# Computed minimum direct gap and density for crystals that contain sulfur

PBEsol+D3(BJ) calculations performed in GPAW provide the minimum direct gap and density of the 13 crystals that contain sulfur collected here. The mean atomic mass is included for reference. It is derived from the formula rather than from the calculations.

```json
[
  {"crystal": "Li2S", "structure": "P6_3/mmc", "minimum direct gap (eV)": 3.497, "mean atomic mass (u)": 15.3, "density (g/cm³)": 1.724},
  {"crystal": "Li2S", "structure": "Pnma", "minimum direct gap (eV)": 3.843, "mean atomic mass (u)": 15.3, "density (g/cm³)": 1.895},
  {"crystal": "Li2S", "structure": "antifluorite", "minimum direct gap (eV)": 4.381, "mean atomic mass (u)": 15.3, "density (g/cm³)": 1.747},
  {"crystal": "K2S", "structure": "antifluorite", "minimum direct gap (eV)": 2.781, "mean atomic mass (u)": 36.8, "density (g/cm³)": 1.967},
  {"crystal": "Mg2SeS", "structure": "P-4m2", "minimum direct gap (eV)": 2.816, "mean atomic mass (u)": 39.9, "density (g/cm³)": 2.814},
  {"crystal": "ZnGa2S4", "structure": "I-4", "minimum direct gap (eV)": 2.340, "mean atomic mass (u)": 47.6, "density (g/cm³)": 3.988},
  {"crystal": "CaZn2SeS2", "structure": "P3m1", "minimum direct gap (eV)": 1.687, "mean atomic mass (u)": 52.3, "density (g/cm³)": 3.800},
  {"crystal": "Al4TeSe2S", "structure": "P3m1", "minimum direct gap (eV)": 1.277, "mean atomic mass (u)": 53.2, "density (g/cm³)": 3.681},
  {"crystal": "AgGaS2", "structure": "I-42d", "minimum direct gap (eV)": 0.917, "mean atomic mass (u)": 60.4, "density (g/cm³)": 4.863},
  {"crystal": "MgCdSeS", "structure": "Pmm2", "minimum direct gap (eV)": 1.674, "mean atomic mass (u)": 61.9, "density (g/cm³)": 4.199},
  {"crystal": "GaInS2", "structure": "R3m", "minimum direct gap (eV)": 0.968, "mean atomic mass (u)": 62.2, "density (g/cm³)": 4.610},
  {"crystal": "BeHgS2", "structure": "R3m", "minimum direct gap (eV)": 0.850, "mean atomic mass (u)": 68.4, "density (g/cm³)": 6.060},
  {"crystal": "MgPbS2", "structure": "R-3m", "minimum direct gap (eV)": 1.277, "mean atomic mass (u)": 73.9, "density (g/cm³)": 5.924}
]
```

Li2S (antifluorite) and BeHgS2 mark the two ends of the minimum direct gap range, at 4.381 eV and 0.850 eV respectively. A larger minimum direct gap is, for most entries, accompanied by a lower mean atomic mass. This does not apply to every pair. MgPbS2 has a larger minimum direct gap than AgGaS2 (1.277 eV and 0.917 eV) and nevertheless a higher mean atomic mass (73.9 u and 60.4 u). Separating the 3 crystals that contain lithium from the others gives mean minimum direct gaps of 3.907 eV and 1.659 eV, respectively.